# Crystals that contain titanium: elastic constant C11, elastic constant C44 and minimum optical phonon frequency

For 8 crystals that contain titanium, the elastic constant C11, elastic constant C44 and minimum optical phonon frequency were calculated with PET-OMat-S in UPET and are given in the table.

| crystal | C11 (GPa) | C44 (GPa) | min. optical phonon at Γ (cm⁻¹) |
|---|---|---|---|
| Ti2AlRh (P4/mmm) | 120.71 | 52.4 | 152 |
| Ti2VMoSi8 (P4/mmm) | 203.61 | 157.8 | 103 |
| TiAlCoRh (P4mm) | 239.19 | 85.4 | 149 |
| Hf2Ti4C5 (R-3m) | 316.61 | 118.5 | 91 |
| TiVIrMo (F-43m) | 413.24 | 85.6 | 182 |
| ZrTi3MoN5 (R3m) | 414.94 | 171.2 | 109 |
| TiNbVN3 (P3m1) | 434.20 | 162.2 | 120 |
| HfTi4V2N7 (R3m) | 438.49 | 174.6 | 79 |

Of all entries, TiVIrMo has the highest minimum optical phonon frequency, at 182 cm⁻¹, and HfTi4V2N7 the lowest, at 79 cm⁻¹. As a rule, a higher minimum optical phonon frequency goes with a lower elastic constant C44, though not in every case. The tendency fails for ZrTi3MoN5 and Hf2Ti4C5. Although ZrTi3MoN5 has the higher minimum optical phonon frequency (109 cm⁻¹ against 91 cm⁻¹), its elastic constant C44 is higher (171.2 GPa against 118.5 GPa). The 3 crystals that contain nitrogen have a mean minimum optical phonon frequency of 103 cm⁻¹, the others one of 135 cm⁻¹.